### Survey of mean nearest-neighbour distance and surface energy across films that contain silicon

The table below gives the mean nearest-neighbour distance and surface energy of 10 films that contain silicon, calculated with PET-MAD-S 1.6 in UPET.

| crystal | crystal structure | film | mean nearest-neighbour distance (Å) | surface energy (J/m²) |
|---|---|---|---|---|
| MoSiGe(100) | Cmmm | 9.3 Å | 2.562 | 1.812 |
| Ti2WSi6(001) | C222 | 6.5 Å | 2.553 | 1.872 |
| W2Si3Ge(010) | Amm2 | 9.1 Å | 2.550 | 2.003 |
| WMoSi4(100) | P4/nmm | 6.4 Å | 2.533 | 2.863 |
| W2MoSi6(100) | C2/m | 17.8 Å | 2.518 | 2.494 |
| ThCu2Si2(100) | I4/mmm | 6.1 Å | 2.508 | 1.699 |
| LuOs2Si2(100) | I4/mmm | 8.2 Å | 2.484 | 2.651 |
| TaWSi(010) | Ima2 | 6.0 Å | 2.474 | 3.325 |
| VCoSi(100) | Pnma | 6.0 Å | 2.281 | 3.404 |
| SiGe2C(11-20) | P3m1 | 7.2 Å | 2.049 | 0.886 |

The largest mean nearest-neighbour distance in the table belongs to MoSiGe(100) (2.562 Å). The smallest mean nearest-neighbour distance belongs to SiGe2C(11-20) (2.049 Å). Within this set, knowing the mean nearest-neighbour distance of a crystal says little about its surface energy.